**Crystals of space group P4/mmm: calculated elastic constant C12 and c-axis product of resistivity and mean free path**

For 12 crystals of space group P4/mmm, the elastic constant C12 and c-axis product of resistivity and mean free path given below were computed with VASP at the PBE level.

```
crystal  C12 (GPa)  c-axis product of resistivity and mean free path (×10⁻¹⁶ Ω m²)
PdPt         140.4                                                            4.50
TiTaMo2      157.7                                                            5.14
TaCo2Ru      232.2                                                            5.79
ZnNi          83.9                                                            6.59
FeNi          57.3                                                            8.09
TaAl          35.4                                                            9.29
Al2NiRh      135.9                                                           10.13
Al2CoRu      124.2                                                           10.76
TiNbRu2      147.0                                                           11.18
TiTaCo2      146.2                                                           16.37
Al2RhIr      161.5                                                           20.71
ZrTiC2       133.8                                                           25.42
```

The elastic constant C12 ranges from 35.4 GPa for TaAl to 232.2 GPa for TaCo2Ru. A comparison of the c-axis product of resistivity and mean free path with the elastic constant C12 yields no discernible pattern across this set. Crystals that contain ruthenium, 3 in number, show a mean elastic constant C12 of 167.8 GPa, whereas the others show a mean of 116.9 GPa.